**Computed electron affinity, band gap and ionisation energy of films that contain tin**

We calculate the electron affinity, band gap and ionisation energy of 10 films that contain tin with r2SCAN in the unnamed code and collect the values in the table below. The structures come from a prior relaxation with PBE.

| crystal | crystal structure | film | electron affinity (eV) | band gap (eV) | ionisation energy (eV) |
|---|---|---|---|---|---|
| SnO2(0001) | P3_221 | 10.6 Å | 5.62 | 2.22 | 7.84 |
| Cs2SnI6(111) | Fm-3m | 20.9 Å | 5.33 | 0.65 | 5.98 |
| HgSnCO(11-20) | R3m | 10.9 Å | 4.94 | 0.55 | 5.48 |
| ZnSnN2(100) | Pca2_1 | 5.9 Å | 4.65 | 0.60 | 5.25 |
| GeSn(110) | zinc blende | 6.6 Å, H-capped | 3.72 | 1.10 | 4.82 |
| Si3GeSnC3(11-20) | P3m1 | 6.8 Å | 4.33 | 0.46 | 4.79 |
| Ge2Sn2C(010) | Cm | 3.9 Å | 3.99 | 0.70 | 4.69 |
| Ge3Sn(11-20) | R3m | 8.5 Å, H-capped | 3.75 | 0.90 | 4.65 |
| Si3Ge2Sn2C3(11-20) | R3m | 7.3 Å | 4.34 | 0.28 | 4.62 |
| Sn4PbTe4Se(110) | I4mm | 12.8 Å | 3.63 | 0.67 | 4.30 |

Sorting by the band gap leaves the ionisation energy without any clear pattern. Averaged over the 4 crystals that contain carbon, the band gap is 0.50 eV. The remaining crystals average 1.02 eV. Si3Ge2Sn2C3(11-20) shows the smallest band gap, 0.28 eV, and SnO2(0001) the largest, 2.22 eV.